For 6 point defects in crystals that contain calcium, the table gives the maximum atomic spin moment and gap between filled and empty levels as we calculate them with LDA, using CP2K 2026.2. A relaxation with PBEsol provides the crystal structures for these calculations.

| crystal | crystal structure | defect | max. spin moment of an atom (μB) | gap between filled and empty levels (eV) |
|---|---|---|---|---|
| Ca4Al6O13 | I-43m | 7.69% N | 0.92 | 0.9 |
| CsCaF3 | cubic perovskite | Cs vacancy, cell of 34 atoms | 0.06 | 0.0 |
| CaF2 | fluorite | Cu interstitial, cell of 25 atoms | 0.42 | 0.1 |
| Ca2IN | R-3m | Ca vacancy, cell of 27 atoms | 0.01 | 0.0 |
| CaSeO4 | I4_1/a | Ca vacancy, cell of 23 atoms | 0.27 | 0.0 |
| CaCl2 | Pnnm | Y-doped, cell of 24 atoms | 0.73 | 0.0 |

The maximum atomic spin moment is largest for Ca4Al6O13 with 7.69% N, at 0.92 μB, and smallest for the Ca vacancy in Ca2IN, at 0.01 μB. In most cases, a larger gap between filled and empty levels goes with a larger maximum atomic spin moment. The tendency does not hold for the Cu interstitial in CaF2 and Y-doped CaCl2. Although the Cu interstitial in CaF2 has the larger gap between filled and empty levels of the two, 0.1 eV against 0.0 eV, its maximum atomic spin moment of 0.42 μB is smaller than the 0.73 μB of Y-doped CaCl2.